GPAW 26.7.0 was used with PBE0@PBE to calculate the minimum direct gaps of 12 crystals of space group P-3m1. The table gives the results. The structures used here come from an earlier relaxation with r2SCAN. The mean atomic mass is not a calculated result. It follows from the formula.

```
crystal     mean atomic mass (u)  minimum direct gap (eV)
MgAl2C2                     20.5                      4.6
CaAl2C2                     23.6                      3.5
YAl5N6                      25.7                      3.2
Mg2ZnO3                     27.0                      5.6
La2YAl3O9                   39.4                      6.0
LuYAl2O6                    41.4                      6.5
YGa5N6                      43.5                      2.8
SiGe                        50.4                      1.3
Ba3MgNb2O9                  51.1                      5.6
ZrHf2O6                     60.5                      6.4
La2SO2                      68.4                      5.5
Ge3Te2Se                    92.0                      1.0
```

The table shows no clear relation between the mean atomic mass and the minimum direct gap. Split the table in two. The 6 crystals that contain oxygen average 5.9 eV in minimum direct gap. The others average 2.7 eV. In minimum direct gap, LuYAl2O6 leads the table with 6.5 eV. Ge3Te2Se comes last with 1.0 eV. Some of these crystals exist only on paper. Calculations of this kind do not show which can be made.